The table lists the maximum gap near the Fermi level and maximum shift of a host atom of 9 hydrogen interstitials, calculated with PBE in the unnamed code.

```
crystal   crystal structure                            defect  max. gap near the Fermi level (eV)  max. shift of a host atom (Å)
In6AsP5                C222  H interstitial, cell of 25 atoms                                0.31                           0.54
Al2SbAs                 R3m  H interstitial, cell of 29 atoms                                0.53                           0.48
ZnO             zinc blende  H interstitial, cell of 33 atoms                                0.59                           0.42
Zn2Cd3S5                 Cm  H interstitial, cell of 31 atoms                                1.26                           0.39
C                   diamond  H interstitial, cell of 33 atoms                                1.18                           0.36
Ba3P4                  Fdd2  H interstitial, cell of 29 atoms                                0.46                           0.23
TaInO4                 P2/c  H interstitial, cell of 25 atoms                                3.56                           0.23
NaAlO2                 R-3m  H interstitial, cell of 53 atoms                                1.63                           0.12
BaClF                P4/nmm  H interstitial, cell of 25 atoms                                2.00                           0.09
```

Crystals with a larger maximum gap near the Fermi level mostly have a smaller maximum shift of a host atom. The H interstitial in Zn2Cd3S5 runs against this tendency: its maximum gap near the Fermi level is larger than that of the H interstitial in Ba3P4 (1.26 eV against 0.46 eV), yet its maximum shift of a host atom is larger (0.39 Å against 0.23 Å).

The 3 crystals that contain oxygen have a mean maximum gap near the Fermi level of 1.93 eV, the others a mean of 0.96 eV. The smallest maximum gap near the Fermi level belongs to the H interstitial in In6AsP5 (0.31 eV), the largest maximum gap near the Fermi level to the H interstitial in TaInO4 (3.56 eV).